Using PBE in GPAW 26.7.0, minimum direct gap and volume per atom were calculated for 12 crystals that contain sodium, and the table gives the results. The column of mean atomic mass follows from the formula alone.

```
crystal             mean atomic mass (u)  minimum direct gap (eV)  volume per atom (Å³)
Na2WSe4 (spinel)                    78.0                      1.3                28.904
Na4TaSbAs4 (I222)                   69.4                      1.3                29.083
NaNbAl2O6 (P4mm)                    26.6                      0.5                12.787
KNaHI (P4mm)                        47.5                      3.7                32.611
Na3I2Cl (P-3m1)                     59.7                      3.3                30.660
NaInSO (Pmm2)                       46.5                      0.4                21.231
Na2PdC2 (P-3m1)                     35.3                      0.9                18.456
NaLaHf2O6 (Fm-3m)                   61.5                      2.7                14.040
Na3IO (Pm-3m)                       42.4                      2.0                21.274
NaSbF4 (R-3m)                       36.8                      3.6                14.757
Na2PtI6 (Fm-3m)                    111.4                      0.3                39.323
Na3AsSe4 (P-42_1c)                  57.5                      0.5                25.772
```

Here, knowing the mean atomic mass of a crystal says little about its minimum direct gap.